Formation energy and lattice parameter a in crystals of space group F-43m that contain ruthenium

With PBEsol in Quantum ESPRESSO, we calculate the formation energy and lattice parameter a of 7 crystals of space group F-43m that contain ruthenium and list them below.

| crystal | formation energy (eV/atom) | a (Å) |
|---|---|---|
| Li2AlRu | -0.1117 | 5.932 |
| AlCu2Ru | -0.1409 | 5.834 |
| TaCoNiRu | -0.0096 | 5.943 |
| HfInIrRu | -0.6011 | 6.393 |
| HfAl2Ru | -0.4732 | 6.290 |
| TiAl2Ru | -0.5582 | 6.094 |
| ZrAl2Ru | -0.5115 | 6.304 |

Of all entries, HfInIrRu shows the largest lattice parameter a (6.393 Å), while AlCu2Ru shows the smallest lattice parameter a (5.834 Å). The formation energy and the lattice parameter a mostly move in opposite directions in this table. TaCoNiRu and AlCu2Ru break the tendency. The formation energy is higher for TaCoNiRu (-0.0096 eV/atom, against -0.1409 eV/atom), while the lattice parameter a is larger for TaCoNiRu (5.943 Å, against 5.834 Å). Going down the group in TiAl2Ru 6.094 Å, ZrAl2Ru 6.304 Å, HfAl2Ru 6.290 Å, the lattice parameter a does not change in one direction.